The table below lists the volume per atom and density of 7 crystals with the wurtzite structure, calculated with optB88-vdW in VASP. The column for mean atomic mass requires no calculation, since it is determined by the chemical formula.

```
crystal  volume per atom (Å³)  mean atomic mass (u)  density (g/cm³)
AlN                     10.56                  20.5              3.2
ZnS                     20.08                  48.7              4.0
GaP                     20.78                  50.3              4.0
MgS                     22.76                  28.2              2.1
GaAs                    23.67                  72.3              5.1
CdS                     25.90                  72.2              4.6
InAs                    29.50                  94.9              5.3
```

Of all crystals listed, InAs shows the largest volume per atom (29.50 Å³). At the other end of the range stands AlN, with 10.56 Å³. Crystals with a larger volume per atom tend to have a higher mean atomic mass as well, although the relation is not strict. Against this tendency, MgS has a larger volume per atom than ZnS (22.76 Å³ and 20.08 Å³) but a lower mean atomic mass (28.2 u and 48.7 u).